Calculated lattice parameter a and density of crystals of space group P4/nmm that contain gold

For 11 crystals of space group P4/nmm that contain gold we compute the lattice parameter a and density with MACE-MPA-0 in MACE. The table gives the values.

```
crystal,a (Å),density (g/cm³)
LiAuSb,4.810,7.808
LaAuSb2,4.523,9.020
SmAuSi,4.327,9.495
Au2Sb,4.193,13.292
NdAuSO,4.086,9.156
AlAuTeSe,3.857,7.553
MgAu,3.646,9.655
ZrAu,3.497,12.053
TaAu,3.406,17.793
NbAu,3.396,13.173
VAu,3.127,13.306
```

Crystals with a larger lattice parameter a mostly have a lower density. A case that does not fit is the comparison of SmAuSi (lattice parameter a 4.327 Å, density 9.495 g/cm³) with AlAuTeSe (lattice parameter a 3.857 Å, density 7.553 g/cm³), where the larger lattice parameter a is accompanied by a higher density. The lattice parameter a is largest for LiAuSb, at 4.810 Å, and smallest for VAu, at 3.127 Å.